# Computed volume per atom and formation energy for a set of crystals of space group P3m1

CP2K 2026.2 calculations at the optB88-vdW level supplied the volume per atom and formation energy of the 10 crystals of space group P3m1 collected here. One column stands apart: the mean atomic mass follows from the composition, not from the calculations. A calculation can describe a crystal without showing that it can be made. Some of the crystals here exist only on paper.

```
crystal,volume per atom (Å³),mean atomic mass (u),formation energy (eV/atom)
Hg6Te3Se2S,33.62,148.03,-0.14
Zn3HgTe4,31.84,113.39,-0.35
W4TeSe4S3,20.95,106.25,-0.62
In4TeSeS2,30.69,91.25,-0.54
Ti2Te3S,26.54,85.10,-0.80
NbSn3Se3S5,23.52,70.52,-0.34
NbMo3Se3S5,19.94,64.83,-0.94
SiSeS,20.36,46.37,-0.45
CdSiN2,12.49,42.13,-0.21
Si3Ge2C5,11.20,28.96,0.03
```

- No other crystal in the table reaches the volume per atom of Hg6Te3Se2S, 33.62 Å³, and none falls below that of Si3Ge2C5, 11.20 Å³.
- Sorting the table by mean atomic mass reveals a broad trend: crystals with a higher mean atomic mass mostly have a larger volume per atom too.
- The rule does not hold for every pair. W4TeSe4S3 has a higher mean atomic mass than Ti2Te3S (106.25 u against 85.10 u), yet a smaller volume per atom (20.95 Å³ against 26.54 Å³).
- Averaged over the 3 crystals that contain silicon, the volume per atom comes to 14.68 Å³. For the others it is 26.73 Å³.